Germanium-doped crystals: computed change in volume per atom and substitution energy

Calculations with HSE06, carried out in the unnamed code, give the change in volume per atom and substitution energy of the 16 germanium-doped crystals listed below.

```
crystal      crystal structure                      defect  change in volume (%)  substitution energy (eV)
Cd2SnO4                   Pbam  Ge-doped, cell of 28 atoms                  -2.4                       0.2
ZnCuAgSnSe4                I-4  Ge-doped, cell of 32 atoms                  -1.4                       0.4
In2Pt             antifluorite  Ge-doped, cell of 24 atoms                  -1.2                       0.5
RuO2                  P4_2/mnm  Ge-doped, cell of 24 atoms                  -0.9                      -1.5
Ti2CuSb3                 P-4m2  Ge-doped, cell of 24 atoms                  -0.9                       0.6
TiAl2                 I4_1/amd  Ge-doped, cell of 24 atoms                  -0.4                       0.2
InBiO3                     R3c  Ge-doped, cell of 40 atoms                   0.0                       0.9
Zr5Si3                P6_3/mcm  Ge-doped, cell of 48 atoms                   0.2                       0.0
AlPt                     P2_13  Ge-doped, cell of 32 atoms                   0.3                       1.5
CdAg2SiS4               Pmn2_1  Ge-doped, cell of 32 atoms                   0.8                       1.0
NiSi                     P2_13  Ge-doped, cell of 32 atoms                   0.9                       0.6
ZnSe                  wurtzite  Ge-doped, cell of 36 atoms                   1.9                       2.4
TaC                  rock salt  Ge-doped, cell of 54 atoms                   2.1                       4.5
Cu2ZnSnS4                  I-4  Ge-doped, cell of 32 atoms                   2.2                       2.6
Nb2WSi3C6                 P3m1  Ge-doped, cell of 48 atoms                   3.2                       3.5
ZrO2                    P2_1/c  Ge-doped, cell of 24 atoms                   3.6                       9.9
```

A tendency can be seen for the substitution energy to be higher in crystals whose change in volume per atom is larger. For Ge-doped Zr5Si3 and Ge-doped In2Pt the tendency does not hold. With 0.2 %, the change in volume per atom of Ge-doped Zr5Si3 is larger than the -1.2 % of Ge-doped In2Pt, yet its substitution energy, 0.0 eV, is lower than 0.5 eV. With 3.6 %, Ge-doped ZrO2 shows the largest change in volume per atom of the set, whereas Ge-doped Cd2SnO4, at -2.4 %, shows the smallest change in volume per atom.

In what follows, defects are neutral, and each energy assumes that atoms are exchanged with the pure elements.